Crystals that contain nickel: bulk modulus, minimum optical phonon frequency and elastic constant C44

Take 9 crystals that contain nickel. Their bulk modulus, minimum optical phonon frequency and elastic constant C44 were worked out with PET-OMat-S in UPET, and that is what the table shows.

| crystal | bulk modulus (GPa) | min. optical phonon at Γ (cm⁻¹) | C44 (GPa) |
|---|---|---|---|
| In4NiCu (P4/mmm) | 61.2 | 67.24 | 26.76 |
| Al9Ni2Pt (P4/mmm) | 118.4 | 38.32 | 21.75 |
| TmNiP (half-Heusler) | 123.0 | 197.68 | 48.45 |
| NiCu11 (P-6m2) | 148.0 | 27.86 | 42.26 |
| Al2CoNi (I4/mmm) | 162.2 | 168.84 | 126.60 |
| Al3CoNiRu (P4mm) | 170.8 | 134.47 | 114.25 |
| Ni6Si2Ge (P-6) | 176.5 | 100.69 | 103.07 |
| Fe2Ni9Pt (P-3m1) | 184.3 | 98.68 | 76.01 |
| Ni3PtMo4 (P4/mmm) | 226.8 | 110.20 | 147.77 |

Of all the crystals here, the bulk modulus is highest for Ni3PtMo4 (226.8 GPa) and lowest for In4NiCu (61.2 GPa). The elastic constant C44 and the bulk modulus go the same way on the whole, in that the higher the one, the higher the other, as a rule rather than without fail. Compare Al2CoNi with Fe2Ni9Pt. The elastic constant C44 is higher for Al2CoNi (126.60 GPa against 76.01 GPa), but the bulk modulus of Al2CoNi is lower (162.2 GPa against 184.3 GPa).